# Data set of crystals that contain arsenic with volume per atom, Young's modulus, Poisson's ratio and transverse speed of sound

This table lists 13 crystals that contain arsenic with their volume per atom, Young's modulus, Poisson's ratio and transverse speed of sound. All values were calculated with PBEsol in VASP.

```
crystal       structure  volume per atom (Å³)  Young's modulus (GPa)  Poisson's ratio  transverse speed of sound (km/s)
ScAg2AsS4          P2/m                 18.35                  64.71             0.38                              2.12
Na3AsS4         P-42_1c                 21.42                  22.14             0.35                              1.76
In2SbAs             R3m                 31.39                  58.15             0.30                              1.99
In4AsP3           P-43m                 26.07                  79.57             0.29                              2.48
AlIn5As5P          Pmm2                 26.78                  74.12             0.29                              2.35
SnAs          rock salt                 23.34                  92.84             0.29                              2.29
Al2InAsP2          P3m1                 22.82                  96.61             0.28                              3.22
Al2Ga2SbAs3        P3m1                 24.24                  89.05             0.27                              2.75
In2BSbAs2          Imm2                 24.27                  90.87             0.26                              2.48
Al2BAs3            P3m1                 19.82                 118.24             0.26                              3.41
Ga5AsP4             I-4                 20.55                 127.08             0.24                              3.40
AsNO         I2_12_12_1                 15.08                  62.41             0.23                              2.56
RuAsP            Pmn2_1                 15.41                 314.29             0.22                              4.16
```

Across the table, a lower transverse speed of sound is mostly found in crystals whose Poisson's ratio is higher. One exception is Al2InAsP2: its Poisson's ratio is higher than that of In2BSbAs2 (0.28 against 0.26), yet its transverse speed of sound is higher, at 3.22 km/s against 2.48 km/s.